Calculated band gaps of crystals that contain calcium

For 16 crystals that contain calcium, the band gaps were calculated with WC. The calculations were run in FLEUR, and the results are collected in the table. The calculations were done on structures that had previously been relaxed with r2SCAN. The mean atomic mass is not a calculated result but follows from the formula.

```
crystal           structure  mean atomic mass (u)  band gap (eV)
CaPt5                P6/mmm                169.25           0.00
Ca3GeO                Pm-3m                 41.77           0.00
Ca3Pb            Cu3Au type                 81.86           0.00
CaAgAs                P-62m                 74.29           0.00
Ca6SiSnO2            P4/mmm                 41.93           0.00
CaNbO3                 R-3c                 36.20           0.00
Ca2N                   R-3m                 31.39           0.00
CaBe2P2               P-3m1                 24.01           0.66
Ca3SnSe4               Pmmm                 69.35           1.16
Ca3GeSe4               Pmmm                 63.59           1.40
Ca2TeSe                R-3m                 71.68           1.48
CaZnO2                  R3m                 34.36           1.52
Ca3PbSe4               Pmmm                 80.41           1.84
CaH2                   Pnma                 14.03           2.87
Sr3CaO4               Pm-3m                 45.87           3.24
CaTlF3     cubic perovskite                 60.29           4.36
```

In this table, band gap and mean atomic mass do not appear to be related in any clear way. No steady trend in band gap is found down the group in the series Ca3GeSe4 1.40 eV, Ca3SnSe4 1.16 eV, Ca3PbSe4 1.84 eV.

It is known that WC tends to give band gaps smaller than the measured values.